### Maximum zone-centre phonon frequency without LO shift, volume per atom, density and density of states near the Fermi level for a set of crystals that contain copper

Shown below are 10 crystals that contain copper with their maximum zone-centre phonon frequency without LO shift, volume per atom, density and density of states near the Fermi level. All values were calculated with vdW-DF-C09 using SIESTA 5.4.2.

| crystal | structure | max. phonon at Γ, no LO shift (cm⁻¹) | volume per atom (Å³) | density (g/cm³) | DOS within 0.2 eV of the Fermi level (states/eV per atom) |
|---|---|---|---|---|---|
| Hf2Cu | I4/mmm | 165.10 | 18.03 | 12.907 | 0.518 |
| In2Cu | I4/mcm | 179.94 | 19.52 | 8.315 | 0.365 |
| InCu2Ag | F-43m | 191.84 | 15.18 | 9.565 | 0.260 |
| In4CuAg | I422 | 205.79 | 20.79 | 8.396 | 0.390 |
| CuAg2 | I4/mcm | 292.69 | 15.42 | 10.024 | 0.304 |
| Al2CuAg | P-6m2 | 297.44 | 15.00 | 6.238 | 0.256 |
| Al2CuPt | P-6m2 | 341.06 | 14.39 | 9.018 | 0.342 |
| Zn2CuO3 | P3m1 | 515.86 | 11.64 | 5.761 | 0.496 |
| CuO | wurtzite | 517.03 | 11.10 | 5.950 | 1.092 |
| Sc3CuO | Pm-3m | 532.62 | 15.74 | 4.525 | 0.994 |

Crystals with a higher density tend to have a lower maximum zone-centre phonon frequency without LO shift. One counterexample is CuAg2, whose density of 10.024 g/cm³ is higher than that of In2Cu (8.315 g/cm³), although its maximum zone-centre phonon frequency without LO shift, 292.69 cm⁻¹, is higher than the 179.94 cm⁻¹ of In2Cu.